Computed band gap and mean nearest-neighbour distance of sheets that contain indium

The table lists 10 sheets that contain indium with their band gap and mean nearest-neighbour distance. All values were calculated with r2SCAN in GPAW.

| crystal | band gap (eV) | mean nearest-neighbour distance (Å) |
|---|---|---|
| AlGa3In2Se4S2 | 2.3 | 2.43 |
| InBCO | 1.1 | 1.88 |
| InAuTe2 | 0.0 | 2.74 |
| In2BrCl | 2.8 | 2.87 |
| V3Ga2InGe3C3 | 0.0 | 2.26 |
| InGeBiS4 | 0.7 | 2.61 |
| AlGa2In3Se3S3 | 2.4 | 2.48 |
| InGeBiSe4 | 0.5 | 2.74 |
| InGeBiTe4 | 0.2 | 2.95 |
| In4SeS3 | 2.2 | 2.54 |

Among these crystals, the mean nearest-neighbour distance of InGeBiTe4 is largest, namely 2.95 Å. That of InBCO is smallest, namely 1.88 Å. Knowing the mean nearest-neighbour distance of a crystal in this table does not tell us much about its band gap.